Crystals that contain selenium, calculated effective hole mass and minimum direct gap

Below are effective hole mass and minimum direct gap of 13 crystals that contain selenium. All values were calculated in CP2K with PBE+D3(BJ). Before these calculations, each structure was relaxed with PBEsol.

```
crystal              hole mass (mₑ)  minimum direct gap (eV)
MgZn3SeS3 (R3m)                 0.4                    1.674
ZnCd7Se8 (P3m1)                 0.2                    0.651
ZnHgSiSe2S2 (P-4)               0.6                    1.453
MgSe2O5 (C2/c)                  1.9                    3.454
Mg2Cd2HgSe5 (R3m)               0.2                    0.476
Zn2HgSe3 (Imm2)                 0.1                    0.377
MgZn2TeSe2 (P3m1)               0.2                    0.845
Zn3TeSeS (P3m1)                 0.2                    0.479
Mg3Se2S (Cmc2_1)                0.5                    2.692
Zn2CdTeSe2 (P3m1)               0.2                    0.588
GaBSeO2 (Ima2)                  2.5                    1.658
Cs2SiSe3 (C2/m)                 1.5                    2.201
Al2Ga2Bi2Se9 (Pbam)             1.6                    0.514
```

GaBSeO2 has the largest effective hole mass (2.5 mₑ), Zn2HgSe3 the smallest effective hole mass (0.1 mₑ). Effective hole mass and minimum direct gap tend to rise together. Al2Ga2Bi2Se9 is an exception: its effective hole mass is larger than that of MgZn3SeS3 (1.6 mₑ against 0.4 mₑ), yet its minimum direct gap is smaller (0.514 eV against 1.674 eV).